I calculated the elastic constant C33 and bulk modulus of 10 crystals of space group P3m1 with PET-MAD-S 1.6+D3(BJ), using UPET, and the values are collected in the table below.

| crystal | C33 (GPa) | bulk modulus (GPa) |
|---|---|---|
| GePbC2 | 285.36 | 121.12 |
| ZnHgS2 | 126.84 | 65.40 |
| Al8Se7S | 54.12 | 37.00 |
| CsRbTiF6 | 46.20 | 31.50 |
| AlGaTe2 | 27.88 | 24.46 |
| CuBiPCl | 58.48 | 33.96 |
| Sn4Se3S5 | 36.88 | 38.06 |
| TiSn3Se4S4 | 36.71 | 37.70 |
| AsTeI | 30.35 | 22.92 |
| MgZn3S4 | 134.86 | 72.71 |

The spread in bulk modulus is set by GePbC2, at 121.12 GPa, and AsTeI, at 22.92 GPa. As far as I can see, bulk modulus and elastic constant C33 tend to rise together here. I'd point out Sn4Se3S5 and CuBiPCl as a counterexample. Sn4Se3S5 has a bulk modulus of 38.06 GPa and CuBiPCl one of 33.96 GPa, while their elastic constants C33 are 36.88 GPa and 58.48 GPa, so the elastic constant C33 of Sn4Se3S5 is lower.